Calculations with PBEsol in VASP 6.6.1 gave the density, band gap and formation energy listed here for 10 crystals of space group P-3m1 that contain oxygen. Mean atomic masses come from the formulas, not from the calculations.

```
crystal,density (g/cm³),band gap (eV),mean atomic mass (u),formation energy (eV/atom)
Ca2SiO4,3.17,4.17,24.61,-3.039
TiSiO4,1.91,3.28,23.32,-2.904
GdInO3,8.15,1.31,64.01,-2.523
Li2SnO2,4.78,0.76,32.92,-1.461
Sr2NiPtO6,6.76,0.75,52.50,-1.680
CrW2O9,6.00,0.00,46.97,-1.881
CdNi2SiO6,5.83,0.00,35.39,-1.115
CsRe2BiO8,5.35,0.00,70.19,-1.479
Na2MnO2,3.10,0.00,26.58,-1.292
Na2NiO2,3.34,0.00,27.33,-0.927
```

Across the table, the band gap tends to be smaller in crystals whose formation energy is higher. Li2SnO2 departs from this pattern relative to CrW2O9. Its formation energy is higher, −1.461 eV/atom against −1.881 eV/atom, while its band gap is larger, 0.76 eV against 0.00 eV. Averaged over the 3 crystals that contain nickel, the formation energy is −1.241 eV/atom. For the rest it is −2.083 eV/atom. Calculated with PBEsol, band gaps are usually smaller than the measured ones.